**Overview of maximum atomic spin moment, formation energy and volume per atom in crystals that contain vanadium**

The maximum atomic spin moment, formation energy and volume per atom shown here for 19 crystals that contain vanadium come from PBE calculations run in VASP. No calculation is involved in the mean atomic mass, which is taken from the formula.

```
crystal	max. spin moment of an atom (μB)	formation energy (eV/atom)	mean atomic mass (u)	volume per atom (Å³)
Y2V17B3 (R-3m)	0.00	0.03	49	14.6
VNiSi (Pnma)	0.00	-0.59	46	12.2
MgV4Ru (I4/mcm)	0.00	0.44	55	16.2
VCoC2 (Pnma)	0.00	0.24	33	8.1
V5Ga4Cu4 (I4/m)	0.00	-0.04	61	13.8
V2Co6P3 (Pmmn)	0.01	-0.53	50	11.1
V3Ga (Pm-3n)	0.20	-0.18	56	13.7
V4Co2Si5 (Ibam)	0.24	-0.51	42	12.3
Ba3VP3 (P2_1/c)	0.25	-0.91	79	29.6
Zr2HfVS8 (C2/m)	1.01	-1.33	56	22.3
HfTiV2O8 (Pm)	1.02	-2.80	38	17.2
VO2 (P2_1/c)	1.05	-2.27	28	9.4
YScV2O6 (P-3m1)	1.48	-2.86	33	12.0
V8Mn15B6 (Fm-3m)	1.60	-0.24	45	10.5
La2V6Co11 (R-3m)	1.67	-0.01	65	13.7
VFe2As3 (Pm)	1.70	-0.28	65	14.3
VSe (NiAs type)	1.99	-0.50	65	17.8
V2Fe21B6 (Fm-3m)	2.52	-0.25	46	10.2
V2Fe21P6 (Fm-3m)	2.95	-0.31	50	11.6
```

Where the volume per atom is larger, the mean atomic mass tends to be higher too. HfTiV2O8 and V2Co6P3 go against this tendency. The volume per atom of HfTiV2O8 is larger (17.2 Å³ against 11.1 Å³), but its mean atomic mass is lower (38 u against 50 u). Similarly, the volume per atom of MgV4Ru (16.2 Å³) is larger than that of La2V6Co11 (13.7 Å³), and yet the mean atomic mass of MgV4Ru, 55 u, is lower than the 65 u of La2V6Co11. With 29.6 Å³, Ba3VP3 has the largest volume per atom listed, while VCoC2 has the smallest at 8.1 Å³.